The table lists density of states near the Fermi level and surface energy for 11 films that contain tungsten. All values were calculated with LDA in the unnamed code.

| crystal | crystal structure | film | DOS within 0.2 eV of the Fermi level (states/eV per atom) | surface energy (J/m²) |
|---|---|---|---|---|
| Ti5WC6(100) | C2/m | 19.2 Å | 0.259 | 2.0 |
| WSiGe(010) | Cmmm | 11.9 Å | 0.449 | 2.2 |
| WMoSi4(010) | Cmmm | 11.7 Å | 0.420 | 2.8 |
| HfWN2(11-20) | P-6m2 | 8.7 Å | 0.456 | 2.8 |
| WMoN2(11-20) | P3m1 | 7.0 Å | 0.566 | 2.9 |
| TiW(100) | Cmmm | 4.7 Å | 1.075 | 3.0 |
| WMo2(10-10) | CdI2 type | 3.8 Å | 1.085 | 3.4 |
| TiWC2(11-20) | R-3m | 4.5 Å | 0.503 | 3.7 |
| NbWCN(010) | Cm | 5.8 Å | 0.650 | 3.7 |
| TaW(100) | Cmmm | 9.6 Å | 1.185 | 3.9 |
| WMo2C3(11-20) | P-6m2 | 4.3 Å | 0.706 | 4.1 |

As a tendency, a higher surface energy goes with a higher density of states near the Fermi level. TiWC2(11-20) and TiW(100) go against the tendency. The surface energy is higher for TiWC2(11-20), at 3.7 J/m² against 3.0 J/m². Its density of states near the Fermi level is still lower, at 0.503 states/eV per atom against 1.075 states/eV per atom.